# Electron affinity and band gap of films with (111) faces

These 12 films with (111) faces are listed with their electron affinity and band gap, which we calculated with PBE in GPAW.

```
crystal,crystal structure,film,electron affinity (eV),band gap (eV)
Cu2O(111),Pn-3m,12.5 Å,4.35,0.43
SrH2(111),–,"10 Å, H at the surface",2.48,1.70
CaF2(111),fluorite,12.7 Å,1.42,6.63
Mg2Ge(111),antifluorite,3.7 Å,2.91,0.61
Sr3H4Br2(111),–,"10 Å, Br at the surface",4.56,2.09
Rb2Se(111),antifluorite,4.6 Å,1.37,1.60
Ag2O(111),Pn-3m,8.3 Å,4.63,0.52
Ge(111),diamond,"13.3 Å, H-capped",4.21,0.26
Cs2SnI6(111),Fm-3m,20.9 Å,5.30,0.40
Si(111),diamond,"6.3 Å, H-capped",3.50,1.43
C(111),diamond,"18.6 Å, H-capped",0.84,2.59
SrF2(111),fluorite,10.2 Å,1.38,6.28
```

Cs2SnI6(111) has the largest electron affinity in the table, 5.30 eV, while C(111) has the smallest, 0.84 eV. A larger electron affinity usually comes with a smaller band gap here, with some exceptions. Take Sr3H4Br2(111) and Mg2Ge(111): the electron affinity is larger for Sr3H4Br2(111) (4.56 eV against 2.91 eV), but the band gap is larger (2.09 eV against 0.61 eV). Same electron affinity roughly, 1.37 eV for Rb2Se(111) and 1.38 eV for SrF2(111), but a clear gap in band gap, 1.60 eV against 6.28 eV.